**Crystals of space group P2/m: formation energy and mean nearest-neighbour distance**

We calculated the formation energy and mean nearest-neighbour distance of 9 crystals of space group P2/m. The method was PBEsol, and the runs were done in VASP.

<table>
<tr><th>crystal</th><th>formation energy (eV/atom)</th><th>mean nearest-neighbour distance (Å)</th></tr>
<tr><td>SrCaCd4Bi4</td><td>-0.3513</td><td>3.0183</td></tr>
<tr><td>Sn2Pb2P2BrCl</td><td>-0.3812</td><td>2.8919</td></tr>
<tr><td>MnFe3NiPt3</td><td>-0.1544</td><td>2.5576</td></tr>
<tr><td>Al2RhRu</td><td>-0.8923</td><td>2.5533</td></tr>
<tr><td>Fe3WSb4</td><td>0.1346</td><td>2.5347</td></tr>
<tr><td>OsAsP</td><td>-0.3772</td><td>2.3857</td></tr>
<tr><td>Ti6P5C</td><td>-1.0883</td><td>2.3310</td></tr>
<tr><td>Nb6CN5</td><td>-1.1289</td><td>2.1782</td></tr>
<tr><td>HfTiN2</td><td>-1.9463</td><td>2.1463</td></tr>
</table>

Now compare the mean nearest-neighbour distance with the formation energy. Crystals whose mean nearest-neighbour distance is larger mostly have a higher formation energy too. This is a tendency, not a strict rule. Compare Sn2Pb2P2BrCl with Fe3WSb4. The mean nearest-neighbour distance is 2.8919 Å for Sn2Pb2P2BrCl and 2.5347 Å for Fe3WSb4. The formation energy is -0.3812 eV/atom for Sn2Pb2P2BrCl and 0.1346 eV/atom for Fe3WSb4. So here the trend breaks, since the formation energy of Sn2Pb2P2BrCl is lower. In the table, Fe3WSb4 has the highest formation energy. That value is 0.1346 eV/atom. At the other end sits HfTiN2, with -1.9463 eV/atom. Al2RhRu and Fe3WSb4 almost match in mean nearest-neighbour distance: 2.5533 Å against 2.5347 Å. In formation energy they differ clearly: -0.8923 eV/atom against 0.1346 eV/atom.

A word of caution. Some of these crystals exist only on paper. Calculations of this kind cannot tell whether they can be made.